### Effective electron mass, band gap, formation energy and density across a set of crystals of four elements

Calculations with PBE+D3 in SIESTA 5.4.2 provide the effective electron mass, band gap, formation energy and density of the 10 crystals of four elements gathered in the table below.

```
crystal	structure	electron mass (mₑ)	band gap (eV)	formation energy (eV/atom)	density (g/cm³)
MgZnSi2O6	R3	0.4	4.5	-2.612	4.4
Al2In2SiO8	C2/m	0.3	1.8	-2.337	5.0
AlGa2InO6	R3	0.2	2.3	-2.057	6.0
CsNaH2O2	Pm	0.5	2.5	-1.398	2.9
Mg3HgTeS3	Cm	0.2	1.1	-1.084	4.0
MgZnCd2S4	P222_1	0.2	2.0	-0.971	4.0
Ga2In2Se3S	Cm	0.1	0.4	-0.606	4.9
In3Sb3SeS8	Cm	0.3	0.5	-0.532	4.8
MgZn2PbTe4	P-4m2	0.3	1.0	-0.366	5.4
AlGaAg2Te4	I-4	0.1	0.8	-0.262	5.5
```

Among these crystals the band gap is largest for MgZnSi2O6, at 4.5 eV, and smallest for Ga2In2Se3S, at 0.4 eV. Comparing the formation energy with the band gap, one finds that a higher formation energy goes with a smaller band gap in most of the table.

A departure from this tendency is seen for CsNaH2O2 and Al2In2SiO8. Of the two, CsNaH2O2 has the higher formation energy, -1.398 eV/atom compared with -2.337 eV/atom, whereas its band gap, 2.5 eV, is larger than the 1.8 eV of Al2In2SiO8. Among the 4 crystals that contain oxygen, the band gap is 2.8 eV on average, while the remaining crystals give a mean of 1.0 eV.